Here are calculated maximum gap near the Fermi level and maximum atomic spin moment for 15 point defects in crystals that contain silicon. The calculations were done with r2SCAN+rVV10 in the unnamed plane-wave code. Structure relaxation was done earlier with r2SCAN, and I kept those structures here.

| crystal | crystal structure | defect | max. gap near the Fermi level (eV) | max. spin moment of an atom (μB) |
|---|---|---|---|---|
| MgCu2SiSe4 | Pmn2_1 | Cl-doped, cell of 32 atoms | 0.67 | 0.28 |
| Ni2SiO4 | spinel | Se-doped, cell of 28 atoms | 0.79 | 1.70 |
| MnSiN2 | Pna2_1 | Sb-doped, cell of 32 atoms | 0.87 | 3.91 |
| SiC | P6_3mc | C vacancy (site 2 of 2), cell of 71 atoms | 1.27 | 0.10 |
| Zn4SiSnO8 | F-43m | N-doped, cell of 56 atoms | 1.33 | 0.39 |
| SiS2 | – | 4.17% Ga, sheet | 1.59 | 0.13 |
| SiGeSnN4 | P2_1/m | Ga-doped, cell of 28 atoms | 2.15 | 0.25 |
| SiGe3O8 | C2/m | Ge vacancy (site 1 of 2), cell of 47 atoms | 2.45 | 0.62 |
| ScInSi2O7 | C2 | Si vacancy, cell of 32 atoms | 2.61 | 1.00 |
| MgZnSiO4 | Imma | In-doped, cell of 56 atoms | 3.21 | 0.06 |
| Si2GeO6 | C2 | Ge vacancy, cell of 35 atoms | 3.28 | 0.69 |
| LuScSi2O7 | C2 | Si vacancy, cell of 32 atoms | 3.44 | 0.87 |
| Y2Si2O7 | P2_1/m | Bi-doped, cell of 44 atoms | 3.62 | 0.24 |
| YScSiO5 | C2 | Y interstitial, cell of 33 atoms | 4.04 | 0.38 |
| SiO2 | C2/c | Bi-doped, cell of 24 atoms | 4.13 | 0.24 |

Maximum gap near the Fermi level ranges from 0.67 eV for Cl-doped MgCu2SiSe4 up to 4.13 eV for Bi-doped SiO2. Between maximum atomic spin moment and maximum gap near the Fermi level there is no clear pattern in this table. The 10 crystals that contain oxygen have a mean maximum gap near the Fermi level of 2.89 eV. The others average 1.31 eV.